**Band gaps of crystals of three elements**

The table summarizes the band gaps computed for 11 crystals of three elements, using the HSE06 method as implemented in VASP. Structural relaxation was performed separately, using PBEsol, before the properties were computed. Mean atomic masses were obtained from the formulae rather than from the calculations.

```
crystal               band gap (eV)  mean atomic mass (u)
ZnCd2Se3 (I-4m2)              1.774                 87.85
Sr4GeBr4 (P-43m)              0.596                 82.53
CdSnS2 (P-6m2)                0.000                 73.81
La2S2O (P2_1/c)               3.307                 71.59
Zr2SO (P-6m2)                 0.000                 57.63
Ba2TiO4 (I4/mmm)              3.240                 55.22
ScNiP (half-Heusler)          0.897                 44.87
AlGa2P3 (Imm2)                2.308                 43.23
TiMnS4 (P2_1/c)               0.000                 38.51
CaSc2Si2 (P4mm)               0.697                 37.23
TiSi3C4 (P-4m2)               1.915                 22.52
```

The mean atomic mass and the band gap of the listed crystals do not appear to be correlated in any clear way. Averaged over the 3 crystals that contain oxygen, the band gap amounts to 2.182 eV. The average over the rest of the table is 1.023 eV.